**Calculated minimum direct gap and effective hole mass of crystals of space group P4/mmm**

Using VASP and r2SCAN+rVV10, we obtained the minimum direct gap and effective hole mass of 6 crystals of space group P4/mmm, listed in the table that follows. Structural relaxation was carried out separately, with PBEsol, ahead of these calculations.

```
crystal	minimum direct gap (eV)	hole mass (mₑ)
Tl2BrF	1.47	0.320
Tl2IBr	1.80	0.305
LiTlI2	2.28	0.493
NaScTi2O6	2.36	1.167
LuScAl2O6	2.96	0.697
NaTlI2	2.75	0.578
```

At the top end of the minimum direct gap values sits LuScAl2O6 with 2.96 eV. At the bottom end is Tl2BrF with 1.47 eV. Crystals with a larger minimum direct gap tend to have a larger effective hole mass as well, though not necessarily without exceptions. One departure concerns Tl2IBr and Tl2BrF. With 1.80 eV, Tl2IBr has a larger minimum direct gap than Tl2BrF with 1.47 eV, but its effective hole mass is smaller: 0.305 mₑ compared with 0.320 mₑ.